For this exercise I calculated the band gap and elastic constant C13 of 6 crystals of space group I4_1/amd with PBEsol, running CP2K, and collected the results in the table below.

| crystal | band gap (eV) | C13 (GPa) |
|---|---|---|
| LiSbSe2 | 0.0 | 11.50 |
| LiInSe2 | 0.3 | 19.31 |
| TiSiS4 | 0.7 | 57.10 |
| LiInS2 | 0.9 | 25.19 |
| SrAg2S2 | 1.9 | 31.12 |
| InPO4 | 2.7 | 122.16 |

Crystals with a higher elastic constant C13 mostly have a larger band gap as well. Among the exceptions I count TiSiS4 and LiInS2. Here the crystal with the higher elastic constant C13, TiSiS4 (57.10 GPa against 25.19 GPa), has the smaller band gap (0.7 eV against 0.9 eV). A mean band gap of 0.4 eV holds for the 3 crystals that contain lithium, and one of 1.8 eV for all others.